This entry collects distance to the site's neighbours, change in volume per atom and density of states near the Fermi level of 15 point defects in crystals that contain gold, each obtained with PBEsol in Quantum ESPRESSO.

```
crystal,crystal structure,defect,mean distance to neighbours (Å),change in volume (%),DOS within 0.4 eV of the Fermi level (states/eV per atom)
ZnAu2SnTe4,I-42m,"In-doped, cell of 32 atoms",2.8133,-0.50,0.27
Al2Au,antifluorite,"Zn-doped, cell of 24 atoms",2.5861,-0.64,0.27
InAg3Au,R3m,"25% Hg, +1.5% biaxial strain in the (0001) plane",2.9567,0.84,0.31
Ga2InAu2,P6_3/mmc,8.33% Cd,2.8436,0.63,0.32
In2Au,antifluorite,"Li-doped, cell of 24 atoms",2.7728,-0.38,0.33
InAuO2,R-3m,12.5% N,2.1115,-0.42,0.35
ScAu2,I4/mmm,"Ti-doped, cell of 27 atoms",2.8331,-0.91,0.36
ScAuSi,P-6m2,12.5% Ti,2.9905,-1.24,0.37
YAgAu4,F-43m,"Pd-doped, cell of 24 atoms",2.6929,-0.62,0.45
Ca3AuN,Pm-3m,14.3% C,2.4417,1.46,0.54
AuSbTe2,R3m,"Pb-doped, cell of 28 atoms",3.0819,2.57,0.54
LaInAu,P-62m,"Ag-doped, cell of 27 atoms",2.9806,0.16,0.56
MnAu,CsCl type,"Cu-doped, cell of 32 atoms",2.7259,-0.68,0.61
TiAu2,I4/mmm,20% Ta,2.8131,0.69,0.67
AuPt3,Cmmm,"Zn-doped, cell of 32 atoms",2.7503,-0.70,1.07
```

Among these crystals, the largest change in volume per atom belongs to Pb-doped AuSbTe2 and the smallest change in volume per atom to ScAuSi with 12.5% Ti. The table gives no sign of a systematic relation between change in volume per atom and distance to the site's neighbours.